The data cover 15 films that contain tantalum. Their surface energy and mean nearest-neighbour distance were computed in SevenNet at the SevenNet-l3i5 level.

| crystal | crystal structure | film | surface energy (J/m²) | mean nearest-neighbour distance (Å) |
|---|---|---|---|---|
| TaMoN(110) | P4/nmm | 10.8 Å | 2.263 | 2.1437 |
| TaN(11-20) | WC type | 8.8 Å | 2.544 | 2.1566 |
| TaNbC2(11-20) | R-3m | 4.7 Å | 2.848 | 2.1815 |
| TaVN2(100) | Imm2 | 7.1 Å | 2.520 | 2.0404 |
| TiTaCN(11-20) | R3m | 7.7 Å | 2.576 | 2.0849 |
| TaMoC2(11-20) | P-6m2 | 4.4 Å | 2.975 | 2.0857 |
| Hf2TaC3(10-10) | P-3m1 | 5.6 Å | 3.413 | 2.1317 |
| TaNb3O8(010) | Cmmm | 3.5 Å | 1.143 | 1.9852 |
| TiTaO4(010) | Cmmm | 6.7 Å | 0.518 | 1.9471 |
| YTaO4(100) | I-4m2 | 4.0 Å | 0.566 | 1.9692 |
| TaWSi3Ge(010) | Amm2 | 9.2 Å | 1.340 | 2.6021 |
| TaNb2C3(010) | Immm | 4.5 Å | 1.483 | 2.1341 |
| Zr4TaC5(110) | I4/mmm | 6.9 Å | 1.754 | 2.2636 |
| TaSi2(0001) | P6_422 | 6.6 Å | 1.709 | 2.6142 |
| TaAlCo2(110) | Heusler | 4.2 Å | 1.834 | 2.4395 |

The largest value of the surface energy is 3.413 J/m², for Hf2TaC3(10-10). The smallest is 0.518 J/m², for TiTaO4(010). Knowing the surface energy of a crystal here gives no clear hint about its mean nearest-neighbour distance.